Calculated Poisson's ratio, shear modulus and density are tabulated for 14 crystals of space group Cmc2_1. Calculations were done with PBEsol in the unnamed plane-wave code.

| crystal | Poisson's ratio | shear modulus (GPa) | density (g/cm³) |
|---|---|---|---|
| MoP2 | 0.21 | 136 | 6.1 |
| Si2Ge3Sn | 0.23 | 47 | 4.7 |
| ZrHf2AlN | 0.23 | 100 | 9.8 |
| LuTaO4 | 0.25 | 65 | 9.0 |
| Ga3P2N | 0.26 | 63 | 4.7 |
| InB2N3 | 0.26 | 153 | 6.0 |
| In3As2P | 0.30 | 27 | 5.3 |
| Cu2GeSe2S | 0.32 | 31 | 5.4 |
| Ag2SiTe3 | 0.36 | 16 | 5.9 |
| Ag2GeTe3 | 0.36 | 14 | 6.1 |
| Ag2SnTe3 | 0.37 | 13 | 6.1 |
| CdHg2SeS2 | 0.38 | 15 | 6.9 |
| Ag2SnSeS2 | 0.39 | 14 | 5.4 |
| MnTe | 0.40 | 9 | 5.2 |

No consistent trend links the shear modulus to the density across these crystals.